In this section we compare 15 point defects in crystals that contain carbon. With SevenNet-l3i5 in SevenNet, we calculate their change in volume per atom and distance to the site's neighbours, which the table lists.

```
crystal	crystal structure	defect	change in volume (%)	mean distance to neighbours (Å)
Ta2Nb2CN3	P3m1	25% Bi	10.926	3.053
Ge7C	P-43m	Si-doped, cell of 32 atoms	2.570	2.443
Si14GeC	P-42m	As-doped, cell of 32 atoms	0.794	2.416
ZnAl3C3	R3m	14.3% Cd	1.110	2.354
TiSiC2	P3m1	P-doped, −1.5% biaxial strain in the (0001) plane, cell of 32 atoms	2.389	2.261
Si3Ge2C	Imm2	6.67% Ga, +1.6% biaxial strain in the (001) plane	-0.278	2.246
Hf8CN4	R-3m	W-doped, cell of 52 atoms	-0.883	2.226
Ti4C3N	Pm-3m	O-doped, cell of 32 atoms	-0.450	2.213
Si5C	I-4m2	Co-doped, cell of 54 atoms	-2.022	2.189
YNi2B2C	I4/mmm	25% Mn	0.620	2.118
ZrHfAl4C5	R3m	B-doped, cell of 33 atoms	0.918	2.111
SiC	R3m	4.17% N	-0.287	1.913
TaSi2SnC2	Imm2	25% N	-0.915	1.909
ThB2C	R-3m	P-doped, cell of 24 atoms	2.577	1.734
MgCN2	R-3m	Ge-doped, cell of 64 atoms	3.461	1.734
```

- The distance to the site's neighbours does not follow the change in volume per atom in any clear way here.
- Of all the crystals here, Ta2Nb2CN3 with 25% Bi shows the largest change in volume per atom, at 10.926 %, while Co-doped Si5C shows the smallest change in volume per atom, at -2.022 %.
- Si-doped Ge7C and P-doped ThB2C have nearly the same change in volume per atom (2.570 % and 2.577 %), but their distances to the site's neighbours differ clearly (2.443 Å and 1.734 Å).